Band gap, lattice parameter b and lattice parameter a of crystals of space group Amm2 that contain tellurium

For 7 crystals of space group Amm2 that contain tellurium, we calculated the band gap, lattice parameter b and lattice parameter a with AM05 as implemented in SIESTA.

| crystal | band gap (eV) | b (Å) | a (Å) |
|---|---|---|---|
| ZnCd3TeSe3 | 0.74 | 8.573 | 4.3130 |
| Zn3CdTe4 | 1.13 | 8.751 | 4.3642 |
| ZnCd3Te2Se2 | 0.59 | 8.800 | 4.3519 |
| Zn2Pb6Te5Se3 | 0.00 | 8.901 | 4.3870 |
| ZnCd3Te3Se | 0.75 | 8.901 | 4.4403 |
| Sn2Pb6Te5Se3 | 0.00 | 8.965 | 4.4835 |
| ZnCd3Te4 | 0.84 | 9.042 | 4.5098 |

In most cases, the crystals with the larger lattice parameter b also have the larger lattice parameter a. A departure from this pattern appears for ZnCd3Te2Se2 and Zn3CdTe4. The lattice parameter b is larger for ZnCd3Te2Se2 (8.800 Å) than for Zn3CdTe4 (8.751 Å), yet the lattice parameter a is smaller for ZnCd3Te2Se2 (4.3519 Å) than for Zn3CdTe4 (4.3642 Å).